**Band gaps in a set of crystals of four elements**

This table collects calculated band gaps for 16 crystals of four elements, obtained with PW91 in Quantum ESPRESSO 7.5. Before these calculations, the structures were relaxed with a different method, PBE. The mean atomic mass was not calculated with the method above. It follows from the chemical formula.

```
crystal             mean atomic mass (u)  band gap (eV)
ScInGeTe4 (I-4m2)                  106.1           0.00
Nb2W2C3N (Fmm2)                     75.4           0.00
CdHg6Te5Se2 (R3m)                  150.8           0.00
Sc2Zn2P2C (P-6m2)                   42.1           0.00
TaV2MoP4 (P-6m2)                    62.8           0.00
Ru2Mo2CN3 (P3m1)                    56.0           0.00
B4SbAsP2 (R3m)                      37.7           0.40
BaLa3Sb3S (P-6m2)                  118.9           0.56
Pb4Te2SeS (P2/m)                   149.4           0.61
ScInCu2O4 (P-3m1)                   43.9           0.62
Zn5TeSe2S2 (I-4m2)                  67.7           0.97
AlGaIn2P4 (Cm)                      56.3           1.04
HfTi2Si3C6 (P31m)                   35.9           1.12
ZnBeTeSe (P3m1)                     70.2           1.27
BaSrTi2O6 (P4/mmm)                  41.7           1.78
Cs4HI2F (Cmmm)                     100.7           2.95
```

A similar mean atomic mass does not mean a similar band gap here: Sc2Zn2P2C and BaSrTi2O6 have 42.1 u and 41.7 u, but 0.00 eV and 1.78 eV. Comparing the mean atomic mass with the band gap across the table reveals no clear pattern.

These calculations do not show whether all of these crystals can be made, and some of them exist only on paper.